A table of computed band gap and ionisation energy for films with (11-20) faces

The table lists 8 films with (11-20) faces with their band gap and ionisation energy. We calculated these values with HISS, using the unnamed code. Structural relaxation preceded these calculations and used r2SCAN.

```json
[
  {"crystal": "GaInF6(11-20)", "crystal structure": "R-3", "film": "7.8 Å", "band gap (eV)": 6.9, "ionisation energy (eV)": 12.2},
  {"crystal": "Ca2SF2(11-20)", "crystal structure": "P-3m1", "film": "9.7 Å", "band gap (eV)": 4.3, "ionisation energy (eV)": 5.5},
  {"crystal": "MnNiF6(11-20)", "crystal structure": "R-3", "film": "4.9 Å", "band gap (eV)": 3.2, "ionisation energy (eV)": 10.9},
  {"crystal": "Al3InBAs5(11-20)", "crystal structure": "R3m", "film": "3.9 Å", "band gap (eV)": 2.4, "ionisation energy (eV)": 6.0},
  {"crystal": "Ga4BSb2As3(11-20)", "crystal structure": "R3m", "film": "4.0 Å", "band gap (eV)": 2.2, "ionisation energy (eV)": 5.7},
  {"crystal": "MgZn2N2(11-20)", "crystal structure": "P-3m1", "film": "9.9 Å", "band gap (eV)": 2.1, "ionisation energy (eV)": 5.2},
  {"crystal": "ZnMoN2(11-20)", "crystal structure": "P6_3/mmc", "film": "5.8 Å", "band gap (eV)": 1.1, "ionisation energy (eV)": 4.4},
  {"crystal": "PbTe(11-20)", "crystal structure": "NiAs type", "film": "11.2 Å", "band gap (eV)": 0.4, "ionisation energy (eV)": 4.7}
]
```

Crystals with a higher ionisation energy tend to have a larger band gap. The trend is not strict. Al3InBAs5(11-20) and Ca2SF2(11-20) form an exception. Al3InBAs5(11-20) leads in ionisation energy, with 6.0 eV against 5.5 eV. Its band gap is smaller nonetheless, with 2.4 eV against 4.3 eV. At 12.2 eV, GaInF6(11-20) shows the highest ionisation energy of the set. ZnMoN2(11-20) shows the lowest, with 4.4 eV.